Listed here are 7 point defects in crystals that contain germanium together with their outward shift of the neighbours and maximum shift of a host atom, each calculated with PBEsol in VASP 6.6.1.

```
crystal      crystal structure                                                      defect  mean outward shift of neighbours (Å)  max. shift of a host atom (Å)
WMoSi3Ge                  P4mm                         Ge-on-Mo antisite, cell of 24 atoms                                  0.06                           0.09
SiGeC                     P3m1  Si-on-C antisite (next to 1 Ge and 3 Si), cell of 24 atoms                                  0.24                           0.26
ZrSi3GeSnN8                R3m         N vacancy (next to 3 Si and 1 Sn), cell of 27 atoms                                  0.05                           0.23
Si3Ge4Sn3                  R3m          Sn-on-Si antisite (next to 4 Sn), cell of 30 atoms                                  0.16                           0.17
Si3Ge3C2                   R3m          Si-on-Ge antisite (next to 4 Si), cell of 32 atoms                                 -0.03                           0.03
Si3Ge3N8                   P-6                         Si-on-Ge antisite, cell of 28 atoms                                 -0.08                           0.09
ZrGeO4                  I4_1/a                                Zr vacancy, cell of 23 atoms                                  0.21                           0.48
```

In most cases, a crystal with a larger maximum shift of a host atom also has a larger outward shift of the neighbours. The tendency does not hold for the N vacancy in ZrSi3GeSnN8 and the Ge-on-Mo antisite in WMoSi3Ge. Although the maximum shift of a host atom of the N vacancy in ZrSi3GeSnN8 is larger (0.23 Å, compared with 0.09 Å), its outward shift of the neighbours of 0.05 Å is smaller than the 0.06 Å of the Ge-on-Mo antisite in WMoSi3Ge.